### Shear modulus, longitudinal speed of sound, mean nearest-neighbour distance and transverse speed of sound across crystals that contain indium

Here are 8 crystals that contain indium, each with its shear modulus, longitudinal speed of sound, mean nearest-neighbour distance and transverse speed of sound. The numbers come from calculations with PBE, run in SIESTA 5.4.2.

```
crystal                    shear modulus (GPa)  longitudinal speed of sound (km/s)  mean nearest-neighbour distance (Å)  transverse speed of sound (km/s)
Sc2AlInO6 (R3)                              76                                7.60                                 2.00                             4.017
TiInO3 (cubic perovskite)                   71                                6.81                                 2.12                             3.486
ScInN2 (R-3m)                              102                                7.00                                 2.29                             3.992
In3CoCu (P3m1)                              42                                4.17                                 2.66                             2.259
GaIn2Sb3 (Cc)                               21                                3.56                                 2.76                             2.007
InNiAu2 (Pmmm)                              36                                3.69                                 2.87                             1.597
LuIn3 (Cu3Au type)                          24                                3.16                                 3.26                             1.645
La3In (Cu3Au type)                          19                                3.15                                 3.61                             1.696
```

- As a rule, the mean nearest-neighbour distance is smaller where the longitudinal speed of sound is higher.
- Compare ScInN2 with TiInO3. The longitudinal speed of sound is 7.00 km/s for ScInN2 and 6.81 km/s for TiInO3. The mean nearest-neighbour distance is 2.29 Å for ScInN2 and 2.12 Å for TiInO3. So ScInN2 has the higher longitudinal speed of sound but the larger mean nearest-neighbour distance.
- At the top of the mean nearest-neighbour distance scale sits La3In, with 3.61 Å. At the bottom sits Sc2AlInO6, with 2.00 Å.